### Poisson's ratio, density and transverse speed of sound of crystals of two elements: calculated values

For 17 crystals of two elements I computed the Poisson's ratio, density and transverse speed of sound with SCAN in VASP 6.6.1. The table gives the results. I list the mean atomic mass for reference. It comes from the formula, not from the calculations.

| crystal | structure | mean atomic mass (u) | Poisson's ratio | density (g/cm³) | transverse speed of sound (km/s) |
|---|---|---|---|---|---|
| RbF | rock salt | 52.23 | 0.303 | 3.927 | 1.93 |
| HfN | rock salt | 96.25 | 0.258 | 14.081 | 3.46 |
| SnSe | rock salt | 98.84 | 0.251 | 6.075 | 2.30 |
| CsF | rock salt | 75.95 | 0.319 | 4.696 | 1.56 |
| LiF | rock salt | 12.97 | 0.211 | 2.747 | 4.72 |
| ScAg | CsCl type | 76.41 | 0.318 | 6.496 | 2.41 |
| VC | rock salt | 31.48 | 0.203 | 5.876 | 6.51 |
| ZrN | rock salt | 52.62 | 0.255 | 7.252 | 4.63 |
| SiSn | zinc blende | 73.40 | 0.232 | 4.472 | 3.07 |
| MgAu3 | Cu3Au type | 153.80 | 0.419 | 15.275 | 1.23 |
| HfRu | CsCl type | 139.78 | 0.279 | 14.125 | 2.82 |
| TiO2 | P4_2/mnm | 26.62 | 0.301 | 4.248 | 5.06 |
| NaI | rock salt | 74.95 | 0.289 | 3.756 | 1.62 |
| AlAs | zinc blende | 50.95 | 0.253 | 3.710 | 3.51 |
| CsI | rock salt | 129.91 | 0.281 | 3.697 | 1.14 |
| TaN | rock salt | 97.48 | 0.362 | 15.379 | 2.68 |
| TaC | rock salt | 96.48 | 0.229 | 14.585 | 3.98 |

As a tendency, the crystals whose Poisson's ratio is higher have a lower transverse speed of sound. One exception is TiO2: its Poisson's ratio is higher than that of SnSe (0.301 against 0.251), yet its transverse speed of sound is higher (5.06 km/s against 2.30 km/s). MgAu3 has the highest Poisson's ratio in the table (0.419), and VC has the lowest Poisson's ratio (0.203).